Computed mean nearest-neighbour distance and band gap for crystals that contain selenium

This section records the mean nearest-neighbour distance and band gap calculated for 18 crystals that contain selenium. All values came from vdW-DF3-opt1 calculations carried out in Quantum ESPRESSO 7.5.

\begin{tabular}{lrr}
\hline
crystal & mean nearest-neighbour distance (Å) & band gap (eV) \\
\hline
Bi2TeSe2 (R3m) & 2.981 & 0.20 \\
CaMg3Se4 (Cm) & 2.591 & 2.47 \\
Cu8SeO3 (F-43m) & 1.883 & 0.79 \\
AgAu2PSe4 (I-42m) & 2.409 & 0.00 \\
CdAgAuSiSe4 (I-4) & 2.432 & 0.00 \\
AlAgSe2 (P-4m2) & 2.471 & 0.64 \\
ZrSeS (P2/m) & 2.600 & 0.24 \\
Cu2ZnSnSe4 (I-4) & 2.429 & 0.00 \\
HgSe (P3\_221) & 2.551 & 0.65 \\
HgSe (P6\_3/mmc) & 2.641 & 0.00 \\
Zr2TeSeS2 (Pm) & 2.627 & 0.00 \\
Cd2HgSe3 (P3m1) & 2.643 & 0.00 \\
CdSn4Se5 (I4/m) & 2.884 & 0.00 \\
Ge2TeSe (Pmn2\_1) & 2.664 & 0.19 \\
Mg2TeSe (P4/mmm) & 2.840 & 0.79 \\
BiSbTeSe2 (Cm) & 2.927 & 0.24 \\
Cd2TeSe (P4/nmm) & 2.815 & 0.00 \\
Zr2TeSeS2 (P2/m) & 2.635 & 0.00 \\
\hline
\end{tabular}

Across these crystals, the mean nearest-neighbour distance varied without any evident pattern with respect to the band gap. The largest mean nearest-neighbour distance in the table was that of Bi2TeSe2 (2.981 Å), and the smallest was that of Cu8SeO3 (1.883 Å).